## Calculated values of bulk modulus, density, Poisson's ratio and transverse speed of sound across crystals that contain gallium

For 13 crystals that contain gallium, the bulk modulus, density, Poisson's ratio and transverse speed of sound were calculated with GFN1-xTB using tblite, and the results are collected in the table below.

```
crystal        structure  bulk modulus (GPa)  density (g/cm³)  Poisson's ratio  transverse speed of sound (km/s)
Ga6BiPO14            R3m                  90             5.33             0.34                               2.5
Al2Ga2AsP3          Amm2                  60             3.40             0.26                               3.2
Al5Ga3As7P            Cm                  64             4.17             0.30                               2.7
Al4GaP5              I-4                  64             2.55             0.26                               3.8
AlGa2As3           I-4m2                  59             4.66             0.29                               2.5
Al3GaIn2P6          P31m                  70             3.40             0.30                               3.1
GaInP2                Cm                  72             4.26             0.30                               2.8
Al4GaAs5            Imm2                  65             4.14             0.31                               2.6
GaIn3AsN3             Cm                  65             6.12             0.40                               1.5
Al3Ga4As7             Cm                  61             4.56             0.29                               2.5
Ga4SbAs3          P6_3mc                  57             5.14             0.29                               2.3
MgGa2O4              R3m                 111             4.99             0.32                               3.0
Al4GaIn3As2P6         Cm                  68             3.84             0.32                               2.7
```

The highest density in the table belongs to GaIn3AsN3, at 6.12 g/cm³, and the lowest to Al4GaP5, at 2.55 g/cm³. As a rule, though not in every case, the transverse speed of sound is lower where the density is higher. For MgGa2O4 and Al4GaAs5 the pattern is reversed: MgGa2O4 has the higher density (4.99 g/cm³ vs 4.14 g/cm³) but the higher transverse speed of sound (3.0 km/s vs 2.6 km/s). Averaged over the 8 crystals that contain aluminium, the density is 3.84 g/cm³. The remaining crystals average 5.17 g/cm³.